**Computed mean nearest-neighbour distance, density of states near the Fermi level and formation energy of selected crystals that contain manganese**

For 10 crystals that contain manganese, the mean nearest-neighbour distance, density of states near the Fermi level and formation energy given here were calculated with optB88-vdW, using VASP 6.6.1.

| crystal | mean nearest-neighbour distance (Å) | DOS within 0.2 eV of the Fermi level (states/eV per atom) | formation energy (eV/atom) |
|---|---|---|---|
| MnAlMo (I4mm) | 2.52 | 0.5 | -0.2317 |
| MnAs (Pnma) | 2.36 | 0.6 | -0.2389 |
| MnFeCoGe (F-43m) | 2.47 | 0.6 | -0.1568 |
| MnAs (NiAs type) | 2.51 | 0.7 | -0.2061 |
| MnFeCoSn (F-43m) | 2.58 | 0.8 | 0.0340 |
| MnAs (zinc blende) | 2.43 | 0.9 | 0.2114 |
| MnGaFeCo (F-43m) | 2.46 | 1.0 | -0.1351 |
| MnInFeCo (F-43m) | 2.60 | 1.4 | 0.2122 |
| V7Mn (I4/mmm) | 2.54 | 1.4 | -0.0916 |
| MnNi6Pt (P4/mmm) | 2.52 | 1.6 | -0.0634 |

MnNi6Pt shows the highest density of states near the Fermi level in the table (1.6 states/eV per atom), while the lowest belongs to MnAlMo (0.5 states/eV per atom). In general, the density of states near the Fermi level tends to be higher where the formation energy is higher, though not in every case. For MnAs (zinc blende) (formation energy 0.2114 eV/atom, density of states near the Fermi level 0.9 states/eV per atom) and V7Mn (formation energy -0.0916 eV/atom, density of states near the Fermi level 1.4 states/eV per atom), the tendency fails: the higher formation energy belongs to MnAs (zinc blende), yet its density of states near the Fermi level is lower. Whether each of these crystals can actually be made is not decided by such calculations, and some exist only on paper.